### Computed band gap, mean nearest-neighbour distance and elastic constant C33 for crystals of space group R-3m

The 13 crystals of space group R-3m in the table below were treated with r2SCAN+rVV10 in VASP, and their calculated band gap, mean nearest-neighbour distance and elastic constant C33 are listed. Mean atomic masses were computed from the chemical formulae and do not depend on the calculations.

<table>
<tr><th>crystal</th><th>band gap (eV)</th><th>mean nearest-neighbour distance (Å)</th><th>C33 (GPa)</th><th>mean atomic mass (u)</th></tr>
<tr><td>SnPbI4</td><td>2.22</td><td>3.2085</td><td>19.4</td><td>138.92</td></tr>
<tr><td>Bi2Te2Se</td><td>0.50</td><td>3.0572</td><td>32.7</td><td>150.43</td></tr>
<tr><td>SnPbBr4</td><td>2.35</td><td>3.0125</td><td>18.8</td><td>107.59</td></tr>
<tr><td>Sc2Te2Se</td><td>0.46</td><td>2.8317</td><td>44.3</td><td>84.82</td></tr>
<tr><td>As2Te2Se</td><td>0.58</td><td>2.8061</td><td>36.1</td><td>96.80</td></tr>
<tr><td>CoCl2</td><td>1.49</td><td>2.4257</td><td>32.0</td><td>43.28</td></tr>
<tr><td>GeSnN2</td><td>0.00</td><td>2.2921</td><td>244.0</td><td>54.84</td></tr>
<tr><td>HfGeN2</td><td>0.32</td><td>2.2674</td><td>365.6</td><td>69.78</td></tr>
<tr><td>GaInN2</td><td>1.07</td><td>2.1888</td><td>444.2</td><td>53.14</td></tr>
<tr><td>ScGaN2</td><td>1.83</td><td>2.1668</td><td>463.2</td><td>35.67</td></tr>
<tr><td>InAgO2</td><td>0.70</td><td>2.1005</td><td>333.0</td><td>63.67</td></tr>
<tr><td>InAuO2</td><td>0.24</td><td>2.0802</td><td>365.5</td><td>85.95</td></tr>
<tr><td>C</td><td>0.00</td><td>1.4189</td><td>45.2</td><td>12.01</td></tr>
</table>

The elastic constant C33 broadly decreases as the mean nearest-neighbour distance increases across the table. HfGeN2 and C depart from this pattern: with 2.2674 Å against 1.4189 Å, HfGeN2 has the larger mean nearest-neighbour distance, yet its elastic constant C33 of 365.6 GPa is higher than the 45.2 GPa found for C. Values of the elastic constant C33 range from 18.8 GPa for SnPbBr4 to 463.2 GPa for ScGaN2. The 4 crystals that contain nitrogen have a mean elastic constant C33 of 379.2 GPa, compared with 103.0 GPa for the remainder.